## A table of electron affinity and band gap for sheets that contain tungsten

Here we have 9 sheets that contain tungsten, and for each one the electron affinity and band gap were calculated with LDA, using GPAW. The geometries used here come from an earlier relaxation with rev-vdW-DF2.

| crystal | form | electron affinity (eV) | band gap (eV) |
|---|---|---|---|
| WMoTe4 | 3 layers | 4.1 | 0.875 |
| W2Te3Se | 2 layers | 4.1 | 1.007 |
| WS2 | 5 layers | 4.4 | 1.048 |
| WSe2 | 4 layers | 4.1 | 1.071 |
| WTe2 | parallel, Te over Te | 3.9 | 1.074 |
| WTeSe | 2 layers | 3.8 | 1.117 |
| WMoS4 | 2 layers | 4.5 | 1.209 |
| WMoTe2Se2 | single layer | 3.8 | 1.256 |
| WO2 | single layer | 5.3 | 1.387 |

If you try to line up the band gaps against the electron affinities, no clear pattern comes out for these crystals. Of all the crystals here, the band gap is largest for WO2 (1.387 eV) and smallest for WMoTe4 (0.875 eV).